## Crystals of three elements: minimum direct gaps from calculation

The table lists the calculated minimum direct gaps of 10 crystals of three elements, obtained at the WC level with SIESTA. The calculations started from structures that had already been relaxed with r2SCAN. The column of mean atomic masses derived from the formulas, not from the calculations.

<table>
<tr><th>crystal</th><th>structure</th><th>minimum direct gap (eV)</th><th>mean atomic mass (u)</th></tr>
<tr><td>Mg4ZnO5</td><td>C2/m</td><td>3.980</td><td>24.3</td></tr>
<tr><td>Sr3WO6</td><td>R-3</td><td>3.195</td><td>54.3</td></tr>
<tr><td>CsAuBr3</td><td>I4/mmm</td><td>0.579</td><td>113.9</td></tr>
<tr><td>CaZnO2</td><td>I4_1/amd</td><td>3.012</td><td>34.4</td></tr>
<tr><td>Si5GeP8</td><td>Cc</td><td>0.470</td><td>32.9</td></tr>
<tr><td>SrMg2P2</td><td>P-3m1</td><td>2.203</td><td>39.6</td></tr>
<tr><td>TlPbBr3</td><td>Pnma</td><td>2.734</td><td>130.3</td></tr>
<tr><td>Zr3SnO8</td><td>C2/m</td><td>2.351</td><td>43.4</td></tr>
<tr><td>TaFeSb</td><td>half-Heusler</td><td>1.419</td><td>119.5</td></tr>
<tr><td>InAgO2</td><td>R-3m</td><td>0.930</td><td>63.7</td></tr>
</table>

Among these crystals, Mg4ZnO5 had the largest minimum direct gap, at 3.980 eV, and Si5GeP8 the smallest, at 0.470 eV. Across these crystals, the mean atomic mass and the minimum direct gap appeared to vary independently. For the 5 crystals that contain oxygen, the average minimum direct gap was 2.694 eV. The remaining crystals averaged 1.481 eV.